# Point defects in crystals that contain aluminium: maximum shift of a host atom and outward shift of the neighbours

Listed below are 13 point defects in crystals that contain aluminium. For each, the maximum shift of a host atom and outward shift of the neighbours were calculated with PBEsol, using VASP.

```
crystal     crystal structure                                                                        defect  max. shift of a host atom (Å)  mean outward shift of neighbours (Å)
Al6Ag                    C2/m                   Ag-on-Al antisite (next to 3 Ag and 9 Al), cell of 28 atoms                           0.07                                 0.001
AlIn2P3                 P-3m1                             In-on-P antisite (next to 6 In), cell of 24 atoms                           0.18                                 0.176
Sc3AlN4                  C2/m                                    Sc vacancy (site 1 of 2), cell of 31 atoms                           0.20                                 0.136
GaAl3N4                Pmn2_1                                           Al-on-Ga antisite, cell of 32 atoms                           0.05                                −0.043
Al4Ni                    I4/m                                           Al-on-Ni antisite, cell of 30 atoms                           0.12                                 0.066
AlGa2AsN2                P3m1                             Al-on-Ga antisite (4-fold site), cell of 24 atoms                           0.04                                −0.019
AlGaIn2N4                 I-4  In-on-Al antisite, +1.5% biaxial strain in the (001) plane, cell of 32 atoms                           0.21                                 0.207
Al3Ga2Sb5                Imm2                            Al-on-Sb antisite (next to 4 Al), cell of 30 atoms                           0.12                                −0.100
Al2InN3                  P3m1                                     N vacancy (site 2 of 6), cell of 35 atoms                           0.11                                 0.065
AlGaIn2As4               P3m1                                    In vacancy (site 2 of 2), cell of 31 atoms                           0.39                                −0.389
Al2GaInSb4               P3m1                                                  In vacancy, cell of 31 atoms                           0.50                                −0.453
AlGa2Sb3                 Imm2                          Sb vacancy (next to 1 Al and 3 Ga), cell of 29 atoms                           0.89                                −0.332
AlGa2P3                  P3m1                              P-on-Al antisite (site 2 of 2), cell of 36 atoms                           0.04                                 0.020
```

Knowing the outward shift of the neighbours of a crystal here gives no clear hint about its maximum shift of a host atom.